**Crystals that contain arsenic, with calculated density and mean nearest-neighbour distance**

Using SIESTA 5.4.2 and LDA, the density and mean nearest-neighbour distance were calculated for 13 crystals that contain arsenic. The results are tabulated below. The mean atomic mass column follows from the formula of each crystal and is included for reference.

```
crystal            mean atomic mass (u)  density (g/cm³)  mean nearest-neighbour distance (Å)
ZrAs (P6_3/mmc)                   83.07             7.00                                2.671
Li2As3 (C2/m)                     47.73             3.68                                2.455
Ge2SbAsTe5 (P3m1)                108.88             6.60                                2.923
Ga4SbAs3 (Cm)                     78.18             5.44                                2.468
AlGaSbAs (R3m)                    73.35             4.75                                2.505
In2BSbAs2 (Imm2)                  85.34             5.90                                2.303
In2AsN (P-4m2)                    79.64             6.32                                2.317
In4As3P (I-42m)                   89.38             5.47                                2.577
AlB7As8 (Imm2)                    43.88             3.96                                1.980
AlB3As4 (Pmm2)                    44.89             3.90                                2.008
TlGe2AsN4 (I-4)                   60.07             7.31                                2.004
AlIn2As3 (Imm2)                   80.23             5.17                                2.499
In6AsN5 (P31m)                    69.49             6.82                                2.186
```

In general, the mean nearest-neighbour distance rises with the mean atomic mass, though not in every case. One departure concerns In2BSbAs2 and AlGaSbAs. The mean atomic mass is 85.34 u for In2BSbAs2 and 73.35 u for AlGaSbAs, while the mean nearest-neighbour distance is 2.303 Å and 2.505 Å respectively, so the mean nearest-neighbour distance of In2BSbAs2 is smaller despite the higher mean atomic mass. The largest mean nearest-neighbour distance in the table belongs to Ge2SbAsTe5 (2.923 Å), and the smallest to AlB7As8 (1.980 Å).